8 crystals of space group R3m that contain arsenic are listed below with their effective electron mass, minimum direct gap and effective hole mass. All values were calculated with PBE in Quantum ESPRESSO.

```
crystal,electron mass (mₑ),minimum direct gap (eV),hole mass (mₑ)
Ga7As6P,0.02,0.297,0.1
Al3InAs4,0.07,0.769,0.2
Ga7AsP6,0.09,1.152,0.2
Al6GaAs7,0.09,1.192,0.2
Al5B2As5P2,0.11,0.390,0.2
Al3Ga2As2P3,0.12,1.196,0.2
Al5AsP4,0.33,2.276,0.4
Al4AsP3,0.33,2.235,0.3
```

Where the effective hole mass is larger, the minimum direct gap is usually larger too.